Here are calculated values for 7 crystals that contain carbon, covering Fermi velocity and density of states near the Fermi level, obtained with LDA (VWN) using FLEUR. The geometries used here come from an earlier relaxation with r2SCAN. The mean atomic mass column comes straight from the chemical formula rather than from the calculations.

```
crystal              mean Fermi velocity (×10⁵ m/s)  DOS within 0.2 eV of the Fermi level (states/eV per atom)  mean atomic mass (u)
TaC (rock salt)                               9.400                                                       0.32                    96
HfTaCN (R3m)                                  7.568                                                       0.30                    96
Sn2C (antifluorite)                           7.541                                                       0.27                    83
W2C (CdI2 type)                               6.803                                                       0.47                   127
Hg2C (antifluorite)                           4.498                                                       0.35                   138
YNiC2 (Amm2)                                  3.494                                                       0.33                    43
VWSiC (Pmm2)                                  2.673                                                       0.60                    69
```

There is a general tendency for the Fermi velocity to be lower where the density of states near the Fermi level is higher, with some exceptions. This does not hold for TaC and Sn2C: the density of states near the Fermi level of TaC is higher (0.32 states/eV per atom compared with 0.27 states/eV per atom), but its Fermi velocity is higher, 9.400 ×10⁵ m/s against 7.541 ×10⁵ m/s. The density of states near the Fermi level is highest for VWSiC, at 0.60 states/eV per atom, and lowest for Sn2C, at 0.27 states/eV per atom.